# Calculated volume per atom, elastic constant C44, elastic constant C11 and elastic constant C12 of crystals of three elements

The table lists the volume per atom, elastic constant C44, elastic constant C11 and elastic constant C12 of 20 crystals of three elements. All values were calculated with MACE-MPA-0 in MACE 0.3.16.

```
crystal      structure  volume per atom (Å³)  C44 (GPa)  C11 (GPa)  C12 (GPa)
TaVC2            P-3m1                 10.56        170      515.9      187.7
ZrMoN2        P6_3/mmc                 11.14        117      506.3      229.6
TaNbMo6         P4/mmm                 16.31         74      413.2      275.3
Sc2AlN3         I4/mmm                 10.70        164      392.0       62.1
Fe9NiPd2        P4/mmm                 12.60        110      291.3       74.6
ZrSiS           P4/nmm                 16.81        109      287.0      112.7
ZrSiO4           I-4m2                 11.81         62      254.3      122.5
GaCoRe2        Heusler                 13.63        139      250.7      308.0
ScInO2        P6_3/mmc                 14.78         30      219.3       71.0
Nb6HgSn           Pm-3                 18.90         62      210.5       77.7
YNiBi     half-Heusler                 22.91         47      175.7       58.5
AlCu2Ag            R3m                 14.48         34      153.5       79.5
Hf2ZnPd         P4/mmm                 18.20         63      147.9      109.8
LaInAu           P-62m                 26.02         40       94.6       38.2
CuAu2Sn        Heusler                 18.21          4       91.1      103.9
GaInAs2            R3m                 26.83         20       89.2       36.6
Sc6VTe2          P-62m                 22.45         44       89.0       47.1
MnNiF6             R-3                 12.23         58       78.0      −17.2
La2InCu         P4/mmm                 27.52         26       65.4       30.2
Rb4TiSe4         P-43m                 36.77          7       28.8        6.9
```

In most cases, where the elastic constant C11 is higher, the elastic constant C44 is higher. ScInO2 goes against this. Its elastic constant C11 is higher than that of MnNiF6 (219.3 GPa against 78.0 GPa). Yet its elastic constant C44 is lower (30 GPa against 58 GPa).